# Calculated net spin moment per atom, volume per atom and band gap on the k-point mesh for crystals of space group P6_3/mmc

Calculated here with PBE+U in VASP: net spin moment per atom, volume per atom and band gap on the k-point mesh of 10 crystals of space group P6_3/mmc, one row per crystal. Gaps under 0.1 eV are given as zero. The column for mean atomic mass is fixed by each formula and was not calculated.

| crystal | net moment per atom (μB) | volume per atom (Å³) | gap on the k-point mesh (eV) | mean atomic mass (u) |
|---|---|---|---|---|
| Gd6Hf3FeW4 | 3.126 | 22.7 | 0.00 | 162 |
| GdNiP | 2.425 | 17.4 | 0.00 | 82 |
| Ba3CrIr2O9 | 0.002 | 13.8 | 0.00 | 66 |
| Ba3MnRe2O9 | 0.000 | 14.3 | 0.00 | 66 |
| Cr2Cd4O7 | 0.460 | 14.4 | 0.00 | 51 |
| Cs2KNi3F9 | 0.000 | 15.3 | 5.40 | 43 |
| CsRb2Mn2F9 | 0.571 | 18.5 | 0.15 | 42 |
| CrInCo2O5 | 0.000 | 12.6 | 1.01 | 41 |
| Rb3Fe2F9 | 0.714 | 17.5 | 3.99 | 39 |
| AlGaCo4O7 | 0.000 | 11.4 | 1.06 | 34 |

As a rule, though with exceptions, the band gap on the k-point mesh is smaller in crystals whose mean atomic mass is higher. Not every pair follows the tendency. The mean atomic mass of Cs2KNi3F9 is higher than that of CrInCo2O5 (43 u versus 41 u), while its band gap on the k-point mesh of 5.40 eV is larger than the 1.01 eV of CrInCo2O5. Averaged over the 3 crystals that contain fluorine, the band gap on the k-point mesh is 3.18 eV. The remaining crystals average 0.30 eV.